The table lists density and minimum direct gap for 19 crystals of space group R3, calculated with r2SCAN in VASP.

```
crystal      density (g/cm³)  minimum direct gap (eV)
Zr3Ge3N8                5.59                     2.70
SrHfFe2O6               6.69                     1.84
ScAl3O6                 4.00                     5.84
MgHfZnSnO6              7.09                     3.95
Li7VO6                  2.73                     2.15
Hg2Ge2N3Cl3             6.68                     0.62
AlGaIn2O6               6.45                     3.03
MgCdGeSnO6              6.42                     2.33
LuAlGa2S6               4.54                     1.62
Si5SnC6                 4.10                     3.02
ZnCdSiGeO6              6.08                     3.36
AlGa5N6                 5.65                     2.71
Cr4Se3S3                4.83                     0.39
Al2Se3                  3.86                     1.68
ScGa2InO6               6.03                     3.65
Ga2BN3                  5.65                     3.01
GaIn3O6                 7.08                     2.11
Si3Ge3N8                4.72                     3.69
La2ScInO6               6.39                     4.97
```

The highest density is found for MgHfZnSnO6 and the lowest density for Li7VO6, at 7.09 g/cm³ and 2.73 g/cm³. There is no evident relation between the density and the minimum direct gap among the crystals listed. The 4 crystals that contain indium have a mean density of 6.49 g/cm³, the others one of 5.24 g/cm³.